# Films that contain zinc: minimum direct gap, ionisation energy and electron affinity

Below are the minimum direct gap, ionisation energy and electron affinity for 8 films that contain zinc. All values were calculated with PBE+D3 using CP2K. Structures were not relaxed with the method used here but earlier, with PBEsol.

| crystal | crystal structure | film | minimum direct gap (eV) | ionisation energy (eV) | electron affinity (eV) |
|---|---|---|---|---|---|
| Mg2ZnO3(11-20) | P-3m1 | 7.5 Å | 1.1 | 4.573 | 3.436 |
| Mg2ZnS3(11-20) | P-3m1 | 5.4 Å | 0.3 | 4.588 | 4.373 |
| Zn2Cd2TeSe3(010) | Cm | 10.5 Å | 1.5 | 5.453 | 3.973 |
| MgZnO2(010) | Cm | 8.2 Å | 2.1 | 5.759 | 3.705 |
| MgZn3O4(11-20) | P3m1 | 4.9 Å | 1.9 | 5.864 | 3.960 |
| ZnS(11-20) | R3m | 7.6 Å | 2.8 | 6.010 | 3.256 |
| Zn2SeS(11-20) | P3m1 | 5.8 Å | 2.6 | 6.032 | 3.438 |
| MgZn5O6(10-10) | P31m | 9.7 Å | 1.6 | 6.318 | 4.722 |

- In most cases, a crystal with a larger minimum direct gap also has a higher ionisation energy.
- MgZnO2(010) goes against this tendency. Its minimum direct gap is larger than that of MgZn5O6(10-10) (2.1 eV against 1.6 eV), yet its ionisation energy, 5.759 eV, is lower than the 6.318 eV of MgZn5O6(10-10).
- At the top of the range of minimum direct gap is ZnS(11-20) with 2.8 eV. At the bottom is Mg2ZnS3(11-20) with 0.3 eV.